The following table holds 16 point defects in crystals that contain nickel together with their density of states near the Fermi level and maximum atomic spin moment, all calculated by me with PBE in VASP. I did not relax the structures again, as this had been done beforehand with PBEsol.

| crystal | crystal structure | defect | DOS within 0.4 eV of the Fermi level (states/eV per atom) | max. spin moment of an atom (μB) |
|---|---|---|---|---|
| CdNi2O4 | I4_1/a | Al-doped, cell of 28 atoms | 0.4 | 0.9 |
| Ni3Pt4 | Cm | 16.7% Ag | 1.4 | 0.7 |
| FeNiB2 | I-4m2 | 25% Cu | 0.5 | 0.7 |
| FeNi6Pt | P4/mmm | Ni vacancy (next to 8 Ni and 4 Pt), cell of 31 atoms | 1.2 | 2.8 |
| FeCo2Ni | I-4m2 | Co vacancy (site 1 of 2), cell of 31 atoms | 1.0 | 2.6 |
| Fe5Ni4Pt | P4/mmm | 10% Mn | 0.9 | 3.0 |
| Co2NiCu | Pmm2 | 12.5% Pt | 1.1 | 1.6 |
| Ti4NiRu5 | P4/mmm | 20% Fe | 0.6 | 2.2 |
| Fe7Co4Ni3 | P4/mmm | 14.3% Cu | 0.9 | 2.8 |
| Ni | fcc | Cd-doped, cell of 27 atoms | 1.5 | 0.7 |
| FeNiP | P-62m | 11.1% As | 0.6 | 1.4 |
| Ni2Pd2SiGe3 | Pm | 12.5% Mn, +3% biaxial strain in the (001) plane | 0.3 | 2.0 |
| MnInNi2 | Heusler | In vacancy, cell of 31 atoms | 0.7 | 3.6 |
| MnNi2Sb | Heusler | Sn-doped, cell of 32 atoms | 0.6 | 3.5 |
| Fe2NiB3 | Cmcm | 12.5% Mn | 0.6 | 1.4 |
| MnAlNi2 | Heusler | 25% Cr | 0.8 | 3.2 |

Sorting the crystals by maximum atomic spin moment does not bring their density of states near the Fermi level into any recognisable order. Averaged over the 3 crystals that contain manganese, the maximum atomic spin moment is 3.4 μB. The remaining crystals average 1.8 μB.